Lattice parameter b, density, lattice parameter a and formation energy of crystals of space group P1 that contain tungsten

The lattice parameter b, density, lattice parameter a and formation energy tabulated here were calculated for 11 crystals of space group P1 that contain tungsten. The calculations used r2SCAN and were run in VASP.

<table>
<tr><th>crystal</th><th>b (Å)</th><th>density (g/cm³)</th><th>a (Å)</th><th>formation energy (eV/atom)</th></tr>
<tr><td>AlIn5WO12</td><td>6.2793</td><td>7.17</td><td>6.00</td><td>-2.123</td></tr>
<tr><td>ZnCd5W2N8</td><td>5.9871</td><td>7.73</td><td>5.69</td><td>-0.177</td></tr>
<tr><td>Al4In2WO12</td><td>5.7736</td><td>6.01</td><td>5.68</td><td>-2.624</td></tr>
<tr><td>Zn5CdW2N8</td><td>5.7320</td><td>7.49</td><td>5.39</td><td>-0.377</td></tr>
<tr><td>TaNb2W3</td><td>5.5960</td><td>15.09</td><td>5.59</td><td>-0.072</td></tr>
<tr><td>V2WMoO8</td><td>5.4651</td><td>6.79</td><td>4.73</td><td>-2.371</td></tr>
<tr><td>Ta2NbW3C5</td><td>5.4071</td><td>13.88</td><td>5.36</td><td>-0.298</td></tr>
<tr><td>Zr3WO8</td><td>5.1675</td><td>7.06</td><td>5.09</td><td>-3.226</td></tr>
<tr><td>Nb2PtIrW2Mo2</td><td>5.0420</td><td>14.62</td><td>5.04</td><td>-0.195</td></tr>
<tr><td>HfTiW2O8</td><td>4.9821</td><td>9.50</td><td>4.96</td><td>-2.672</td></tr>
<tr><td>ZrW3O8</td><td>4.9745</td><td>10.03</td><td>4.75</td><td>-2.219</td></tr>
</table>

At 6.2793 Å, the lattice parameter b of AlIn5WO12 exceeds that of every other entry, and at 4.9745 Å, the lattice parameter b of ZrW3O8 is below all the rest. As a rule, though not without exceptions, the crystals with a larger lattice parameter a are also those with a larger lattice parameter b. An exception is Nb2PtIrW2Mo2 compared with V2WMoO8: although the lattice parameter a of Nb2PtIrW2Mo2 is larger (5.04 Å against 4.73 Å), its lattice parameter b is smaller (5.0420 Å against 5.4651 Å).